For 11 point defects in crystals that contain chlorine, the outward shift of the neighbours and maximum gap near the Fermi level were computed at the PBE level in VASP and are listed here.

```
crystal    crystal structure                                                                  defect  mean outward shift of neighbours (Å)  max. gap near the Fermi level (eV)
Li2ICl                  R-3m                                      I-on-Cl antisite, cell of 28 atoms                                 0.181                               3.556
K2NaCl3                P-3m1  Na vacancy, −1.2% biaxial strain in the (0001) plane, cell of 23 atoms                                 0.150                               5.095
TlCl               rock salt                                            Tl vacancy, cell of 31 atoms                                 0.099                               2.554
Na6BrCl5                Cmmm                              Na vacancy (site 3 of 4), cell of 23 atoms                                 0.041                               4.812
Y4AsClO4                P2/m                               O vacancy (site 2 of 2), cell of 29 atoms                                 0.053                               0.596
MgH4Cl2O2               C2/m                                             O vacancy, cell of 35 atoms                                -0.635                               5.399
Ca6BiPCl6             P4/mmm                              Cl vacancy (site 2 of 3), cell of 27 atoms                                 0.049                               1.000
Ti2BrN2Cl                  –                              Br-on-Cl antisite, sheet, cell of 24 atoms                                 0.008                               0.588
K5Br2Cl3                C2/m                       Br-on-Cl antisite (site 2 of 2), cell of 30 atoms                                 0.072                               4.531
PbClF                 P4/nmm                                            Pb vacancy, cell of 23 atoms                                 0.260                               3.249
Li2BrCl                 R-3m                                     Br-on-Cl antisite, cell of 28 atoms                                 0.079                               5.085
```

We found no clear connection between the outward shift of the neighbours and the maximum gap near the Fermi level of these crystals. The maximum gap near the Fermi level ranged from 0.588 eV for the Br-on-Cl antisite in Ti2BrN2Cl to 5.399 eV for the O vacancy in MgH4Cl2O2.